The table lists the lattice parameter a and density of 8 crystals of space group P-62m that contain silicon. All values were calculated with PBEsol in the unnamed code.

```
crystal   a (Å)  density (g/cm³)
Ta6Si2Ge  7.062           13.799
Mo6Si2Ge  6.964            8.910
HfReSi    6.907           14.066
Pt2Si     6.487           16.114
Pd2Si     6.467            9.616
NbPdSi    6.391            8.468
Ni2Si     6.363            7.536
ScCuSi    6.327            5.019
```

Crystals with a larger lattice parameter a mostly have a higher density as well. Ta6Si2Ge and Pt2Si go against this tendency. The lattice parameter a of Ta6Si2Ge is larger, at 7.062 Å against 6.487 Å. Yet its density is lower, at 13.799 g/cm³ against 16.114 g/cm³.